Here are the calculated electron affinity, ionisation energy and band gap of 18 single layers. Method: PBE, run in GPAW with local orbitals.

```
crystal,electron affinity (eV),ionisation energy (eV),band gap (eV)
ZrTi3S8,5.73,5.93,0.2
ZrHf3S8,5.26,6.42,1.2
Sn3TeSe3S2,5.09,5.26,0.2
Sc4Te2Se3S,4.99,5.49,0.5
LiGaBr4,4.64,6.74,2.1
NbReWS6,4.47,5.71,1.2
Sb4Te2Se3S,4.47,4.99,0.5
GaAuBr4,4.42,5.18,0.8
In6TeSe3S2,4.21,5.69,1.5
BiSb3Te6,4.18,4.94,0.8
SnBiSbTe4,4.14,4.91,0.8
PbBr2,3.99,6.72,2.7
MoTe2,3.76,4.80,1.0
SiGeAsP,3.67,5.41,1.7
WTeSe,3.50,4.67,1.2
GeS,3.34,5.12,1.8
InAgI2,3.25,5.45,2.2
PbO,1.81,4.27,2.5
```

Crystals with a larger electron affinity mostly have a smaller band gap. LiGaBr4 is an exception. Its electron affinity is larger than that of MoTe2 (4.64 eV against 3.76 eV), but its band gap is larger (2.1 eV against 1.0 eV). The mean electron affinity is 4.70 eV for the 8 crystals that contain sulfur and 3.74 eV for the rest. Of all crystals here, ZrTi3S8 has the largest electron affinity (5.73 eV) and PbO the smallest electron affinity (1.81 eV).